# Crystals of space group R3: volume per atom, elastic constant C11 and Poisson's ratio

For 10 crystals of space group R3, the volume per atom, elastic constant C11 and Poisson's ratio were calculated with LDA in the unnamed plane-wave code and collected in the table below.

```
crystal         volume per atom (Å³)  C11 (GPa)  Poisson's ratio
ScAlGa2Se6                      21.1     122.49             0.35
ScAlGa2S6                       18.0     154.99             0.34
ScGaIn2O6                       11.3     329.21             0.33
ScAlGaInO6                      10.3     368.76             0.31
ScAlGa2O6                        9.6     393.04             0.31
AlGa2InO6                        9.8     397.33             0.30
Sc2AlInO6                       10.6     359.06             0.30
ScAl2GaO6                        9.3     409.03             0.29
Na2Li2TaNb3O12                  10.9     217.27             0.26
NaLiTaNbO6                      10.9     224.02             0.24
```

The table showed a tendency for crystals of larger volume per atom to have a lower elastic constant C11. An exception was ScGaIn2O6: its volume per atom of 11.3 Å³ was larger than the 10.9 Å³ of Na2Li2TaNb3O12, yet its elastic constant C11, 329.21 GPa, was higher than that of Na2Li2TaNb3O12, 217.27 GPa. No crystal in the table exceeded ScAlGa2Se6 in volume per atom, which came to 21.1 Å³, and none fell below ScAl2GaO6, at 9.3 Å³.